Ran 8 crystals of space group Cmmm that contain oxygen in VASP with LDA. The table lists the resulting volume per atom, static permittivity and refractive index.

```
crystal,volume per atom (Å³),static relative permittivity,long-wavelength refractive index
NbAlO4,10.1,143,2.3
Ta2O5,13.6,105,2.3
ZrHfO4,12.3,28,2.2
ZrSiO4,10.1,26,2.1
HfSiO4,9.9,21,2.1
ZrSnO4,12.3,18,2.2
HfSnO4,12.0,16,2.1
Mg6ZnCdO8,9.6,13,1.9
```

Ta2O5 has the largest volume per atom in the table, 13.6 Å³. Mg6ZnCdO8 has the smallest, 9.6 Å³. Trend: larger volume per atom, higher refractive index. It holds for most rows, not all. ZrHfO4 is an exception with respect to NbAlO4. Its volume per atom is larger (12.3 Å³ against 10.1 Å³), but its refractive index is lower (2.2 against 2.3).